Calculations with PBEsol in Quantum ESPRESSO give the minimum direct gap and surface energy of the 9 films that contain zinc collected in the table.

\begin{tabular}{lrrrr}
\hline
crystal & crystal structure & film & minimum direct gap (eV) & surface energy (J/m²) \\
\hline
Mg3Zn2O5(001) & Immm & 22.5 Å & 1.4 & 2.2 \\
MgZnO2(010) & C2/m & 6.0 Å & 1.0 & 1.8 \\
Mg2ZnO3(010) & Immm & 8.5 Å & 2.5 & 0.9 \\
ZnS(110) & zinc blende & 5.7 Å & 2.5 & 0.6 \\
MgZnCd2S4(010) & Cm & 4.0 Å & 2.8 & 0.4 \\
MgZn3Se2S2(11-20) & P3m1 & 9.8 Å & 2.2 & 0.4 \\
Zn3HgS4(11-20) & P3m1 & 9.6 Å & 1.6 & 0.3 \\
MgZnTe2(11-20) & R3m & 11.0 Å & 1.9 & 0.3 \\
ZnCdTe2(11-20) & P3m1 & 8.8 Å & 1.8 & 0.2 \\
\hline
\end{tabular}

Knowing the surface energy of a crystal in this table tells us little about its minimum direct gap. Averaged over the 4 crystals that contain sulfur, the minimum direct gap is 2.3 eV. Over the remaining crystals it is 1.7 eV. Of all the crystals listed, MgZnCd2S4(010) has the largest minimum direct gap (2.8 eV) and MgZnO2(010) the smallest (1.0 eV).